Band gap and electron affinity across films with (11-20) faces

For 11 films with (11-20) faces, the band gap and electron affinity were calculated with PBE using Quantum ESPRESSO, and the results are collected below. Before these calculations, all structures had been relaxed with PBEsol.

```
crystal              crystal structure                    film  band gap (eV)  electron affinity (eV)
Na2HCl(11-20)                        –  7 Å, Cl at the surface          3.328                    1.50
MgCd2O3(11-20)                    P3m1                   6.9 Å          1.125                    4.52
LaAlH6(11-20)                     R-3m                  16.1 Å          2.260                    3.12
CsK3Tl2Br6(11-20)                    –  7 Å, Tl at the surface          3.409                    2.25
SiC(11-20)                    wurtzite        10.8 Å, H-capped          2.790                    2.27
Mg5Zn3Hg2O10(11-20)                  –  8 Å, Hg at the surface          1.731                    3.19
HfSiC2(11-20)                      R3m                  11.5 Å          0.525                    3.05
Mg2SeS(11-20)                     R-3m                   3.8 Å          1.936                    3.41
Al2TeC(11-20)                      R3m                   5.4 Å          0.152                    4.18
AlAs(11-20)                   wurtzite                   4.0 Å          2.002                    3.70
BiSb(11-20)                        R3m                  13.3 Å          0.208                    4.18
```

- A larger electron affinity tends to come with a smaller band gap in this table.
- It does not hold for AlAs(11-20) and HfSiC2(11-20). Here the crystal with the larger electron affinity, AlAs(11-20) (3.70 eV against 3.05 eV), is also the one whose band gap is larger (2.002 eV against 0.525 eV).
- Looking at the electron affinity, Na2HCl(11-20) is at the low end of the table with 1.50 eV and MgCd2O3(11-20) at the high end with 4.52 eV.